### Young's modulus and minimum direct gap for a set of crystals that contain cadmium

The table lists the Young's modulus and minimum direct gap of 12 crystals that contain cadmium, calculated with PBEsol in VASP 6.6.1.

```
crystal             Young's modulus (GPa)  minimum direct gap (eV)
Cd4Te2SeS (P-42m)                    40.0                    0.419
MgCd3Se2S2 (Cmm2)                    44.2                    1.176
MgZn3CdS5 (R3m)                      67.6                    1.620
CdSnSeS (R3m)                        67.3                    1.201
ZnCd3Se4 (Pm)                        46.5                    0.588
La2CdS4 (spinel)                     48.7                    1.012
Mg3Cd3Te5Se (P3m1)                   33.8                    0.706
Zn3CdSeS3 (Pm)                       71.4                    1.505
CaCdO2 (P4/mmm)                     169.7                    1.143
CsCdAs3O6 (R3)                       30.2                    2.638
Mg3CdTe3Se (Pmm2)                    34.4                    1.615
Be2Cd4Te5Se (Pmm2)                   50.2                    0.948
```

A comparison of the minimum direct gap and Young's modulus columns reveals no consistent trend. Among these crystals, CaCdO2 has the highest Young's modulus (169.7 GPa) and CsCdAs3O6 the lowest Young's modulus (30.2 GPa).